## Calculated outward shift of the neighbours and density of states near the Fermi level of barium vacancies

Using VASP 6.6.1 with PBE, we computed the outward shift of the neighbours and density of states near the Fermi level of 9 barium vacancies, and the table reports the results.

| crystal | crystal structure | defect | mean outward shift of neighbours (Å) | DOS within 0.4 eV of the Fermi level (states/eV per atom) |
|---|---|---|---|---|
| Ba5Al5Pb | P-6m2 | Ba vacancy (14-fold site), cell of 32 atoms | −0.124 | 0.5 |
| CsBaSb4 | Pm | Ba vacancy, cell of 35 atoms | −0.037 | 0.4 |
| Ba3Ca | P6_3/mmc | Ba vacancy, cell of 23 atoms | −0.028 | 1.8 |
| BaPd2As2 | I4/mmm | Ba vacancy, cell of 24 atoms | 0.005 | 0.6 |
| Ba2TiNbO6 | P4/mmm | Ba vacancy, cell of 29 atoms | 0.043 | 0.1 |
| Ba2LaTaCu2O8 | P4/mmm | Ba vacancy, cell of 27 atoms | 0.048 | 0.4 |
| Ba2ZrNbO6 | Fm-3m | Ba vacancy, cell of 29 atoms | 0.052 | 0.1 |
| Ba2CuTeO2 | P4/mmm | Ba vacancy, cell of 23 atoms | 0.151 | 0.5 |
| Ba3N | P6_3/mcm | Ba vacancy, cell of 23 atoms | 0.349 | 0.8 |

The largest outward shift of the neighbours in the table belongs to the Ba vacancy in Ba3N (0.349 Å), and the smallest to the Ba vacancy in Ba5Al5Pb (−0.124 Å). No systematic connection between the density of states near the Fermi level and the outward shift of the neighbours is apparent in these results.